The table below lists shear modulus, Poisson's ratio and maximum zone-centre phonon frequency without LO shift for 9 crystals of two elements. All values are calculated, using Tersoff in LAMMPS.

```
crystal,shear modulus (GPa),Poisson's ratio,"max. phonon at Γ, no LO shift (cm⁻¹)"
ZnO (wurtzite),48,0.35,662.34
Si13Ge (Cm),52,0.27,533.15
Si9Ge (Imm2),53,0.27,532.21
Si7Ge3 (Imm2),55,0.25,524.69
Si7Ge3 (Cm),54,0.25,523.47
Si3Ge (P-4m2),54,0.25,517.97
Si5Ge3 (Amm2),41,0.28,515.60
SiGe (Imm2),56,0.23,507.94
SiGe11 (Cm),58,0.20,420.97
```

If you sort by Poisson's ratio, the maximum zone-centre phonon frequency without LO shift mostly rises along with it. A higher Poisson's ratio tends to mean a higher maximum zone-centre phonon frequency without LO shift. Si5Ge3 and Si7Ge3 (Imm2) go against this. Si5Ge3 has the higher Poisson's ratio of the two (0.28 against 0.25), but its maximum zone-centre phonon frequency without LO shift is lower: 515.60 cm⁻¹ against 524.69 cm⁻¹. The maximum zone-centre phonon frequency without LO shift ranges from 420.97 cm⁻¹ for SiGe11 to 662.34 cm⁻¹ for ZnO.